**Crystals of three elements: maximum zone-centre phonon frequency without LO shift and bulk modulus**

Using VASP with r2SCAN, maximum zone-centre phonon frequency without LO shift and bulk modulus were computed for 17 crystals of three elements, and these values make up the table below. The mean atomic mass is not a calculated result: it follows directly from the formula.

```
crystal           structure  mean atomic mass (u)  max. phonon at Γ, no LO shift (cm⁻¹)  bulk modulus (GPa)
Cs2SnI6               Fm-3m                   127                                 158.2               10.16
AlInBi2               P-4m2                   140                                 272.7               39.97
Hg4Te3S                Pmm2                   152                                 224.5               42.84
Cd3Se2S               I-4m2                    88                                 258.3               54.80
GaInAs2                 R3m                    84                                 248.9               62.44
Ca3SiO                Pm-3m                    33                                 363.6               66.19
Rh3Pb2Te2              R-3m                   140                                 241.2               79.33
BaPbO2               P4/mmm                    94                                 299.2               87.61
KNiF3      cubic perovskite                    31                                 444.3               91.71
SrAgO2               P4/mmm                    57                                 559.6              105.76
Al4P3N                P-43m                    27                                 525.0              109.00
Cd3BN3               P4/mmm                    56                                1701.3              118.09
Rh3Ge2Se2              R-3m                    87                                 310.4              119.29
IrSbS                 P2_13                   115                                 359.3              152.38
NbSiP                P4/nmm                    51                                 457.4              174.68
YSc4N5                 I4/m                    34                                 576.3              199.37
TiTaC2               P4/mmm                    63                                 625.6              305.94
```

Reading down the column, TiTaC2 has the highest bulk modulus, 305.94 GPa, and Cs2SnI6 the lowest, 10.16 GPa. Next, set bulk modulus against maximum zone-centre phonon frequency without LO shift. On the whole, the crystals with a higher bulk modulus are those with a higher maximum zone-centre phonon frequency without LO shift.

Compare IrSbS with SrAgO2. With 152.38 GPa against 105.76 GPa, IrSbS has the higher bulk modulus, and still its maximum zone-centre phonon frequency without LO shift is lower: 359.3 cm⁻¹ against 559.6 cm⁻¹. Another exception appears with Rh3Pb2Te2 and AlInBi2: Rh3Pb2Te2 has the higher bulk modulus (79.33 GPa against 39.97 GPa), yet its maximum zone-centre phonon frequency without LO shift is lower than that of AlInBi2 (241.2 cm⁻¹ against 272.7 cm⁻¹). For Cd3BN3 the bulk modulus is 118.09 GPa, for Rh3Ge2Se2 it is 119.29 GPa, nearly equal. Their maximum zone-centre phonon frequency without LO shift, however, is 1701.3 cm⁻¹ and 310.4 cm⁻¹ respectively.